Crystals of space group R-3m: volume per atom and formation energy

Using GPAW with r2SCAN, we calculated the volume per atom and formation energy of 8 crystals of space group R-3m. The table summarises these values. The mean atomic mass is not a calculated result. It follows directly from the chemical formula.

```
crystal     volume per atom (Å³)  formation energy (eV/atom)  mean atomic mass (u)
CoPtO2                      10.3                      -1.056                 71.50
Cu2H3ClO3                   10.6                      -0.835                 23.73
Cu2H3BrO3                   11.1                      -0.787                 28.67
Li6BiSb                     18.3                      -0.672                 46.55
Cu3AgO2                     14.2                      -0.406                 55.08
Sn2SeS                      25.8                      -0.404                 87.11
TiNbAl3Co3                  13.3                      -0.205                 49.81
HfZn3Ga3                    17.8                      -0.196                 83.40
```

The highest formation energy in the table belongs to HfZn3Ga3 (-0.196 eV/atom). The lowest formation energy belongs to CoPtO2 (-1.056 eV/atom). There is a general tendency for the volume per atom to be larger in crystals whose formation energy is higher. An exception appears with TiNbAl3Co3 and Li6BiSb. The volume per atom of TiNbAl3Co3 is smaller (13.3 Å³, against 18.3 Å³ for Li6BiSb), even though TiNbAl3Co3 has the higher formation energy (-0.205 eV/atom, against -0.672 eV/atom).